The table below lists the minimum optical phonon frequency, Fermi velocity and maximum zone-centre phonon frequency without LO shift of 15 crystals of two elements. All values were calculated with r2SCAN in the unnamed code.

| crystal | structure | min. optical phonon at Γ (cm⁻¹) | mean Fermi velocity (×10⁵ m/s) | max. phonon at Γ, no LO shift (cm⁻¹) |
|---|---|---|---|---|
| NiSn | NiAs type | 135 | 7.2 | 257.5 |
| Al2Co | I4/mmm | 242 | 3.3 | 475.1 |
| TaN | NiAs type | 121 | 5.0 | 683.2 |
| FeCo2 | I4/mmm | 162 | 4.4 | 268.2 |
| SnPb | R-3m | 26 | 13.6 | 72.0 |
| TiAl3 | Cu3Au type | 271 | 5.4 | 360.3 |
| CuAg | WC type | 90 | 11.6 | 207.0 |
| PdGe | NiAs type | 85 | 8.8 | 186.8 |
| ZrS | NiAs type | 171 | 3.9 | 317.6 |
| AlW2 | Fmmm | -57 | 6.0 | 362.3 |
| CoB | Cmcm | 193 | 3.4 | 711.1 |
| TiSe | WC type | 255 | 2.4 | 285.6 |
| CaSi2 | R-3m | 170 | 4.0 | 425.0 |
| NbCu2 | Immm | 124 | 4.8 | 229.1 |
| CuPt | R-3m | 112 | 8.0 | 237.9 |

In most cases, a higher maximum zone-centre phonon frequency without LO shift was accompanied by a lower Fermi velocity. A comparison of TaN and TiSe gave a contrary result: TaN had a higher maximum zone-centre phonon frequency without LO shift (683.2 cm⁻¹, against 285.6 cm⁻¹ for TiSe), but its Fermi velocity was higher (5.0 ×10⁵ m/s, against 2.4 ×10⁵ m/s). A further exception was AlW2, which had a higher maximum zone-centre phonon frequency without LO shift than FeCo2 (362.3 cm⁻¹ against 268.2 cm⁻¹), yet its Fermi velocity of 6.0 ×10⁵ m/s was higher than that of FeCo2, at 4.4 ×10⁵ m/s. Imaginary phonon frequencies were recorded in the table as negative values, and they indicated that the structure could not be stable in this form.